For 13 crystals that contain barium, minimum direct gap and mean nearest-neighbour distance were calculated with LDA in the unnamed plane-wave code. The table sums up what came out. Mean atomic mass is listed for reference only. It comes from the formula, not from the calculations.

```
crystal               structure  mean atomic mass (u)  minimum direct gap (eV)  mean nearest-neighbour distance (Å)
BaBiAsO6                   P312                 57.47                    1.917                                1.963
BaHfAl2O6                   R32                 46.58                    3.269                                1.971
BaTi2SnO7                  Imma                 42.16                    1.143                                1.997
BaTiO3                      R3m                 46.64                    2.334                                2.058
Ba2SrCaTi4O12            I4/mmm                 39.29                    1.858                                2.087
BaSrTiSnO6                 Pmm2                 48.75                    3.224                                2.092
BaTiO3         cubic perovskite                 46.64                    1.869                                2.130
Ba2TaBiO6                  I4/m                 76.06                    2.574                                2.156
Ba3TiO5                  I4/mcm                 59.98                    2.622                                2.190
BaCaZr2O6                P4/mmm                 45.59                    3.463                                2.209
BaSrZrHfO6                 Pmmm                 59.07                    3.475                                2.219
BaZrO3         cubic perovskite                 55.31                    3.348                                2.245
Ba4ICl7                      Pm                 77.03                    3.892                                3.070
```

The minimum direct gap is largest for Ba4ICl7, at 3.892 eV, and smallest for BaTi2SnO7, at 1.143 eV. In most cases a larger mean nearest-neighbour distance goes along with a larger minimum direct gap. Compare BaTiO3 (cubic perovskite) with BaHfAl2O6: BaTiO3 (cubic perovskite) has the larger mean nearest-neighbour distance, 2.130 Å against 1.971 Å, and still its minimum direct gap is smaller, 1.869 eV against 3.269 eV. For minimum direct gap, the mean is 2.175 eV across the 6 crystals that contain titanium and 3.134 eV across the others. Close mean nearest-neighbour distance values do not guarantee close minimum direct gap values. BaHfAl2O6 and BaTi2SnO7 sit at 1.971 Å and 1.997 Å for mean nearest-neighbour distance, but at 3.269 eV and 1.143 eV for minimum direct gap.